What follows is a table of 12 crystals of space group Pa-3 together with their density and mean nearest-neighbour distance, each value calculated with SCAN in VASP 6.6.1.

| crystal | density (g/cm³) | mean nearest-neighbour distance (Å) |
|---|---|---|
| AlHO2 | 3.7 | 1.371 |
| SiO2 | 4.6 | 1.814 |
| NbO2 | 6.5 | 2.062 |
| SnO2 | 7.5 | 2.084 |
| HgS2 | 6.6 | 2.284 |
| AlAs | 4.0 | 2.408 |
| RuSe2 | 8.2 | 2.463 |
| OsSe2 | 11.1 | 2.468 |
| HgSe2 | 7.7 | 2.526 |
| NiTe2 | 8.3 | 2.603 |
| PtTe2 | 10.5 | 2.704 |
| PdTe2 | 8.4 | 2.721 |

As a broad tendency, the crystals with a higher density are also the ones with a larger mean nearest-neighbour distance, though not in every case. The comparison between NbO2 and AlAs departs from this pattern, since NbO2 has the higher density, 6.5 g/cm³ against 4.0 g/cm³, while its mean nearest-neighbour distance is smaller, 2.062 Å against 2.408 Å. Looking at the mean nearest-neighbour distance column, PdTe2 stands at the top with 2.721 Å, whereas AlHO2, at 1.371 Å, has the smallest mean nearest-neighbour distance of the table.